Here are calculated density and volume per atom for 8 crystals of two elements. The calculations were done with r2SCAN in VASP. Mean atomic masses are not from the calculations but from the formulas.

\begin{tabular}{lrrrr}
\hline
crystal & structure & density (g/cm³) & volume per atom (Å³) & mean atomic mass (u) \\
\hline
NbW3 & Fm-3m & 16.5 & 16.2 & 161 \\
NbW & Cmm2 & 13.7 & 16.8 & 138 \\
Ag5Hg4 & I4/mmm & 12.6 & 19.6 & 149 \\
HfFe2 & cubic Laves & 11.2 & 14.4 & 97 \\
Co2Ag & CdI2 type & 9.6 & 13.1 & 75 \\
LaO & zinc blende & 5.7 & 22.6 & 77 \\
Sc5Ge3 & P6\_3/mcm & 4.6 & 20.2 & 55 \\
CsBr & rock salt & 3.6 & 49.0 & 106 \\
\hline
\end{tabular}

- The highest density in the table belongs to NbW3 (16.5 g/cm³), the lowest to CsBr (3.6 g/cm³).
- I see a general tendency for a higher density to go with a higher mean atomic mass.
- One exception is Co2Ag: its density is higher than that of CsBr (9.6 g/cm³ against 3.6 g/cm³), yet its mean atomic mass is lower (75 u against 106 u).
- Volume per atom: 49.0 Å³ for CsBr, 13.1 Å³ for Co2Ag. This is why CsBr ends up less dense despite its heavier atoms. Density is mass per atom divided by volume per atom, and the volume ratio wins.